The mean nearest-neighbour distance and bulk modulus in this table came from SevenNet-l3i5 calculations run in SevenNet, one for each of the 16 crystals of space group P2.

| crystal | mean nearest-neighbour distance (Å) | bulk modulus (GPa) |
|---|---|---|
| LaYTaNbO8 | 2.01 | 130 |
| Li6BiAsO8 | 1.99 | 83 |
| TiSiO4 | 1.68 | 61 |
| Li6NbAsO8 | 1.95 | 87 |
| NbVWSi6 | 2.52 | 184 |
| SiSnPb2O8 | 1.93 | 147 |
| Si3SnO8 | 1.80 | 235 |
| ZnCdW2O8 | 1.93 | 114 |
| TiTaWSi6 | 2.55 | 177 |
| ZrHfTi2S8 | 2.42 | 76 |
| ZrHfSiGeO8 | 1.80 | 220 |
| SiGeSnPbO8 | 1.90 | 178 |
| TiNbVSi6 | 2.52 | 169 |
| HfNbSi2O8 | 1.83 | 188 |
| ZrHfTiNbO8 | 2.02 | 166 |
| LaYNb2O8 | 2.01 | 134 |

Looking down the mean nearest-neighbour distance column, TiTaWSi6 came out on top with 2.55 Å, while TiSiO4 was at the other end with 1.68 Å. Here mean nearest-neighbour distance did not follow bulk modulus in either direction in any clear way. The bulk modulus alone did not settle the mean nearest-neighbour distance. TiTaWSi6 at 177 GPa and SiGeSnPbO8 at 178 GPa were close in bulk modulus, yet their mean nearest-neighbour distances were 2.55 Å and 1.90 Å.